**Results for crystals of space group P4/nmm that contain carbon: density and lattice parameter a**

For 11 crystals of space group P4/nmm that contain carbon, we calculated the density and lattice parameter a with PBE, using VASP 6.6.1. The results are collected in the table. Unlike the other columns, the mean atomic mass comes straight from the formula and not from the calculations.

```
crystal  density (g/cm³)  mean atomic mass (u)  a (Å)
LiScC2              2.90                    19  3.354
ScAgC2              5.65                    44  3.617
ScPdC2              5.96                    44  3.621
TiNbC2              6.35                    41  3.126
ScHgC2              6.66                    67  3.688
Nb2CN               7.97                    53  3.141
ScAuC2              8.22                    66  3.685
CdPtC2              9.93                    83  4.030
Hf2CN              13.11                    96  3.243
HfTaC2             13.46                    96  3.225
Ta2CN              14.59                    97  3.142
```

- No clear connection between the lattice parameter a and the density can be seen in this table.
- Averaged over the 3 crystals that contain nitrogen, the lattice parameter a comes to 3.175 Å. The other crystals average 3.543 Å.
- The lattice parameter a ranges from 3.126 Å for TiNbC2 to 4.030 Å for CdPtC2.
- TiNbC2 and Ta2CN have nearly the same lattice parameter a (3.126 Å and 3.142 Å), but their density differs clearly: 6.35 g/cm³ against 14.59 g/cm³.